Listed are 10 crystals of space group Cm that contain nitrogen with their mean nearest-neighbour distance, effective electron mass and minimum direct gap, as calculated in VASP 6.6.1 with PBEsol. Mean atomic masses were taken from the formulas and were not a result of the calculations.

| crystal | mean nearest-neighbour distance (Å) | mean atomic mass (u) | electron mass (mₑ) | minimum direct gap (eV) |
|---|---|---|---|---|
| YAlGaN3 | 1.97 | 38 | 0.6 | 2.408 |
| ZrGePb2N4 | 2.01 | 79 | 0.5 | 2.267 |
| La3Al3N2O6 | 1.91 | 44 | 0.5 | 2.498 |
| Y3Al5N8 | 1.96 | 32 | 0.3 | 2.443 |
| Al2Ga3BN6 | 1.80 | 30 | 0.3 | 2.966 |
| Al2GaN3 | 1.90 | 28 | 0.3 | 3.270 |
| HfSiGeN4 | 1.87 | 48 | 0.2 | 0.415 |
| Al4Ga3InN8 | 1.91 | 34 | 0.2 | 2.060 |
| Y2In3BN6 | 2.00 | 51 | 0.2 | 0.769 |
| Ga4N3F3 | 1.93 | 38 | 0.2 | 0.831 |

A tendency showed between mean atomic mass and minimum direct gap: as one rose, the other mostly fell. Against this tendency, La3Al3N2O6 had a higher mean atomic mass than Al4Ga3InN8 (44 u and 34 u) but a larger minimum direct gap (2.498 eV and 2.060 eV).

Another exception was found for ZrGePb2N4 and HfSiGeN4. The mean atomic mass of ZrGePb2N4 was higher (79 u against 48 u for HfSiGeN4), but its minimum direct gap of 2.267 eV was larger than the 0.415 eV of HfSiGeN4. The minimum direct gap ranged from 0.415 eV for HfSiGeN4 to 3.270 eV for Al2GaN3.